Density of states near the Fermi level, work function, mean nearest-neighbour distance and surface energy of films that contain platinum

This table gives density of states near the Fermi level, work function, mean nearest-neighbour distance and surface energy for 7 films that contain platinum. Calculations done in Quantum ESPRESSO at the PBEsol level.

```
crystal       crystal structure    film  DOS within 0.2 eV of the Fermi level (states/eV per atom)  work function (eV)  mean nearest-neighbour distance (Å)  surface energy (J/m²)
PtPb4(100)               P4/nbm  10.0 Å                                                        0.5                3.97                                 2.77                  0.662
InPt2As(100)             Pmn2_1   3.7 Å                                                        0.6                4.39                                 2.52                  0.924
MnPtAs(110)        half-Heusler   8.4 Å                                                        0.4                4.61                                 2.51                  1.282
PdPtSi2(010)             Pmc2_1   6.0 Å                                                        0.5                4.94                                 2.37                  2.204
ZnPt(001)                 P2_13   7.3 Å                                                        0.4                5.00                                 2.53                  1.489
NiPt(110)                P4/mmm   7.6 Å                                                        1.6                5.39                                 2.56                  2.451
PdPt(110)                P4/mmm   9.7 Å                                                        1.8                5.47                                 2.71                  2.119
```

For surface energy, NiPt(110) is at the top with 2.451 J/m² and PtPb4(100) at the bottom with 0.662 J/m². Most crystals here follow one pattern. The larger the work function, the higher the surface energy. A few break it. One case that does not fit: ZnPt(001) against PdPtSi2(010). The work function of ZnPt(001) is larger (5.00 eV against 4.94 eV). Its surface energy is lower (1.489 J/m² against 2.204 J/m²).